**Crystals that contain gallium: calculated shortest interatomic distance, band gap and width of the top valence band**

Calculations with the unnamed code at the PBEsol level yielded the shortest interatomic distance, band gap and width of the top valence band reported below for 12 crystals that contain gallium.

| crystal | structure | shortest distance (Å) | band gap (eV) | top valence band width (eV) |
|---|---|---|---|---|
| GaAs | Pm-3n | 2.469 | 0.28 | 1.66 |
| GaAgSe2 | chalcopyrite | 2.426 | 0.23 | 0.96 |
| CdGa2Se4 | I-4 | 2.422 | 1.37 | 0.88 |
| GaCuSe2 | chalcopyrite | 2.381 | 0.12 | 1.02 |
| Ga2Se3 | Cc | 2.343 | 1.08 | 0.88 |
| GaS | P6_3/mmc | 2.315 | 1.29 | 2.16 |
| AgGaS2 | chalcopyrite | 2.289 | 0.93 | 0.91 |
| Ga2S3 | Cc | 2.205 | 1.76 | 0.72 |
| GaN | wurtzite | 1.946 | 1.88 | 2.82 |
| Ga2O3 | corundum | 1.931 | 2.70 | 0.45 |
| GaN | P4_2/mnm | 1.917 | 1.87 | 1.95 |
| Ga2O3 | R-3m | 1.876 | 2.85 | 0.57 |

In general, a larger shortest interatomic distance goes along with a smaller band gap in this set. This trend does not hold for every pair, however. Of CdGa2Se4 and AgGaS2, CdGa2Se4 has the larger shortest interatomic distance (2.422 Å against 2.289 Å), yet its band gap (1.37 eV) is larger than that of AgGaS2 (0.93 eV). The 4 crystals that contain selenium have a mean band gap of 0.70 eV, while the remaining ones average 1.70 eV. Although GaAgSe2 and CdGa2Se4 have nearly the same shortest interatomic distance (2.426 Å and 2.422 Å), their band gaps differ clearly, at 0.23 eV and 1.37 eV.